Calculated distance to the site's neighbours, change in volume per atom and maximum gap near the Fermi level for point defects in crystals that contain gallium

Table lists 7 point defects in crystals that contain gallium with distance to the site's neighbours, change in volume per atom and maximum gap near the Fermi level, calculated with r2SCAN in the unnamed code.

```
crystal      crystal structure                      defect  mean distance to neighbours (Å)  change in volume (%)  max. gap near the Fermi level (eV)
AlGaO3                     R32  Ge-doped, cell of 40 atoms                           2.0442                 2.063                               3.852
InGaZnO4                   R3m  Li-doped, cell of 49 atoms                           2.0479                -0.345                               1.907
Sc2GaIn2N5                  Cm   C-doped, cell of 30 atoms                           2.2868                 0.898                               1.540
Al2Ga2AsP3                  Cm  Ge-doped, cell of 32 atoms                           2.4272                 0.203                               1.325
SrGa2Te2Se2               Cccm  Sb-doped, cell of 28 atoms                           2.6246                 1.012                               0.666
Ga3B4P7                  I-4m2                    6.67% Ge                           2.3000                -0.111                               0.607
GaSb               zinc blende  Zr-doped, cell of 32 atoms                           2.8163                 2.000                               0.515
```

Of all entries, Ge-doped AlGaO3 has the largest maximum gap near the Fermi level and Zr-doped GaSb the smallest (3.852 eV and 0.515 eV). Crystals with a larger distance to the site's neighbours mostly have a smaller maximum gap near the Fermi level. Counterexample: distance to the site's neighbours of Ge-doped Al2Ga2AsP3 is larger than that of Ga3B4P7 with 6.67% Ge (2.4272 Å, 2.3000 Å), yet the maximum gap near the Fermi level of Ge-doped Al2Ga2AsP3 is larger (1.325 eV, 0.607 eV). Pair Ge-doped AlGaO3/Li-doped InGaZnO4. Distance to the site's neighbours: 2.0442 Å/2.0479 Å, nearly equal. Maximum gap near the Fermi level: 3.852 eV/1.907 eV, clearly apart.